Below, 14 crystals of space group Pmm2 are listed together with their electron–phonon coupling constant and shear modulus, which were obtained from PBEsol calculations in the unnamed plane-wave code.

```
crystal    electron–phonon coupling λ  shear modulus (GPa)
VW2MoC4                         0.387               233.25
NiPdSi2                         0.322                47.86
HfNbN2                          0.454               182.58
AgPtW2                          0.341               101.88
PtIrW2                          0.282               196.94
HfTi2TaN4                       0.446               160.96
TaMoN2                          0.498               204.76
Ta2WMoC4                        0.963               197.60
TiTa2NbN4                       0.274               218.47
TiNbN2                          0.391               186.90
HfTi2MoN4                       0.424               163.29
Nb3MoN4                         0.244               198.39
HfTi2VN4                        0.475               151.56
TaNbCN                          0.438               196.24
```

The lowest shear modulus was calculated for NiPdSi2 and the highest for VW2MoC4, with values of 47.86 GPa and 233.25 GPa respectively. Across these crystals, the shear modulus gives no clear indication of the electron–phonon coupling constant. A mean shear modulus of 209.03 GPa is found for the 3 crystals that contain carbon, compared with 164.87 GPa for the rest.